## Calculated minimum direct gaps of crystals that contain arsenic

The following table gives 17 crystals that contain arsenic together with their minimum direct gaps, as obtained from PBE0 calculations run in PySCF. Before these calculations, the structures had been relaxed with another method, PBEsol. Unlike the other columns, the mean atomic mass needs no calculation of this kind, since it is fixed by the formula.

```
crystal            mean atomic mass (u)  minimum direct gap (eV)
BAs (zinc blende)                    43                    4.852
Al3AsP2 (P3m1)                       36                    3.948
BAs (wurtzite)                       43                    3.757
Al2AsP (R3m)                         40                    3.702
Al2GaAsP2 (P3m1)                     43                    3.060
Al2InAs3 (Imm2)                      66                    2.504
GaAlAs2 (P-4m2)                      62                    2.474
Al4Sb3As (Cm)                        69                    2.119
BaLiAs (P-6m2)                       73                    1.919
CaZn2As2 (P-3m1)                     64                    1.864
Al2SbAs (R3m)                        63                    1.735
Ca3SbAs (Pm-3m)                      63                    1.648
SrCaAsCl (Pmmm)                      60                    1.396
AlGa2InAs4 (P3m1)                    73                    1.327
AlInSbAs (R3m)                       85                    1.298
GaInAs2 (P-4m2)                      84                    1.153
AlIn2SbAs2 (P3m1)                    88                    0.517
```

A higher mean atomic mass and a smaller minimum direct gap tend to go together in these crystals, even if not every crystal fits the pattern. Look at Al2InAs3 and SrCaAsCl to see that the rule is not strict: Al2InAs3 has a higher mean atomic mass (66 u against 60 u), but a larger minimum direct gap (2.504 eV against 1.396 eV).